# Computed values of volume per atom and band gap in crystals of space group Pmn2_1 that contain arsenic

The workflow computed volume per atom and band gap for 13 crystals of space group Pmn2_1 that contain arsenic. It used r2SCAN as the method and the unnamed code as the program. The results are collected in the following table.

```json
[
  {"crystal": "Ga3In3Sb2As2P2", "volume per atom (Å³)": 26.57, "band gap (eV)": 0.23},
  {"crystal": "Al2SbAs", "volume per atom (Å³)": 26.00, "band gap (eV)": 1.16},
  {"crystal": "Ga2SbAs", "volume per atom (Å³)": 25.66, "band gap (eV)": 0.34},
  {"crystal": "GaInAs2", "volume per atom (Å³)": 25.48, "band gap (eV)": 0.34},
  {"crystal": "AlInAs2", "volume per atom (Å³)": 25.47, "band gap (eV)": 1.13},
  {"crystal": "Ag3AsS4", "volume per atom (Å³)": 22.59, "band gap (eV)": 0.84},
  {"crystal": "FeAsI", "volume per atom (Å³)": 19.64, "band gap (eV)": 0.61},
  {"crystal": "AlBAs2", "volume per atom (Å³)": 17.97, "band gap (eV)": 0.82},
  {"crystal": "InNi2As", "volume per atom (Å³)": 14.95, "band gap (eV)": 0.00},
  {"crystal": "GaNiPdAs", "volume per atom (Å³)": 14.90, "band gap (eV)": 0.00},
  {"crystal": "GaCoCuAs", "volume per atom (Å³)": 13.78, "band gap (eV)": 0.00},
  {"crystal": "GaNi2As", "volume per atom (Å³)": 13.38, "band gap (eV)": 0.00},
  {"crystal": "AlNi2As", "volume per atom (Å³)": 13.17, "band gap (eV)": 0.00}
]
```

Ga2SbAs and AlInAs2 have nearly the same volume per atom, 25.66 Å³ and 25.47 Å³. Their band gap differs clearly, with 0.34 eV for Ga2SbAs and 1.13 eV for AlInAs2. Crystals with a larger volume per atom mostly have a larger band gap as well. Compare Ga3In3Sb2As2P2 with Ag3AsS4. The volume per atom is 26.57 Å³ for Ga3In3Sb2As2P2 and 22.59 Å³ for Ag3AsS4, so it is larger for Ga3In3Sb2As2P2. The band gap is 0.23 eV for Ga3In3Sb2As2P2 and 0.84 eV for Ag3AsS4, which is smaller for Ga3In3Sb2As2P2. The mean band gap is 0.00 eV for the 4 crystals that contain nickel and 0.61 eV for all others.